Calculated mean nearest-neighbour distance, surface energy, work function and band gap for films that contain indium

This page collects the calculated mean nearest-neighbour distance, surface energy, work function and band gap of 9 films that contain indium, obtained with PBE in Quantum ESPRESSO 7.5.

```
crystal           crystal structure    film  mean nearest-neighbour distance (Å)  surface energy (J/m²)  work function (eV)  band gap (eV)
In2Ag(10-11)                  P-3m1  13.4 Å                                 2.86                    0.5                 4.0          0.000
Ti4InSbC2(11-20)              P-6m2   4.8 Å                                 2.25                    1.9                 4.0          0.000
YInN2(001)                 I4_1/amd   7.0 Å                                 2.32                    1.0                 4.0          0.000
InAgSn(010)                      Cm   4.3 Å                                 2.95                    0.4                 4.0          0.000
In2Ni(101)                   I4/mcm  10.5 Å                                 2.64                    0.7                 4.2          0.000
In2Ir(010)                     Fddd   5.0 Å                                 2.68                    0.9                 4.3          0.000
MnInNi2(110)                Heusler   8.6 Å                                 2.53                    1.3                 4.4          0.000
YIn2N3(10-10)                 P-3m1  11.8 Å                                 2.26                    2.1                 4.8          0.000
InAlN2(010)                  Pmn2_1  11.8 Å                                 1.96                    3.1                 5.0          0.000
```

The highest surface energy belongs to InAlN2(010) at 3.1 J/m², the lowest surface energy to InAgSn(010) at 0.4 J/m². Crystals with a higher surface energy mostly have a smaller mean nearest-neighbour distance. Compare In2Ir(010) and In2Ni(101): the surface energy of In2Ir(010) is higher (0.9 J/m² against 0.7 J/m²), but its mean nearest-neighbour distance is larger (2.68 Å against 2.64 Å).